# Young's modulus, elastic constant C11, elastic constant C13 and elastic constant C33 for crystals of space group P6_3/mmc: calculated values

For 16 crystals of space group P6_3/mmc, the Young's modulus, elastic constant C11, elastic constant C13 and elastic constant C33 were calculated with LDA, using SIESTA, and are collected in the following table.

```
crystal  Young's modulus (GPa)  C11 (GPa)  C13 (GPa)  C33 (GPa)
WMoN2                   588.60     683.35        253      862.4
NaTaO2                  310.85     442.34         69      288.0
LiTaO2                  305.93     507.78         49      263.8
GaCuO2                  148.55     248.24        114      524.8
Ge                      115.51     139.04         27      157.7
InCuO2                   88.12     186.20        117      345.6
Sn                       62.19      82.25         23       94.9
InS                      48.33      80.46         19       51.5
Na3P                     44.39      58.95          8       71.1
InSe                     42.74      70.49         18       50.5
CdSe                     41.38      86.02         37      102.7
Na3As                    40.45      53.90          6       65.1
NaAuSe                   39.29     126.81         23       34.4
InTe                     37.84      58.78         15       43.2
Na3Sb                    35.96      49.71          5       54.2
ScInSe3                  34.91      84.92         33      131.7
```

Where the elastic constant C13 is higher, the elastic constant C11 is mostly higher too. Against this tendency, InCuO2 has a higher elastic constant C13 than LiTaO2 (117 GPa against 49 GPa) and still a lower elastic constant C11 (186.20 GPa against 507.78 GPa). A mean elastic constant C11 of 346.14 GPa is found for the 4 crystals that contain oxygen, compared with 131.22 GPa for the rest.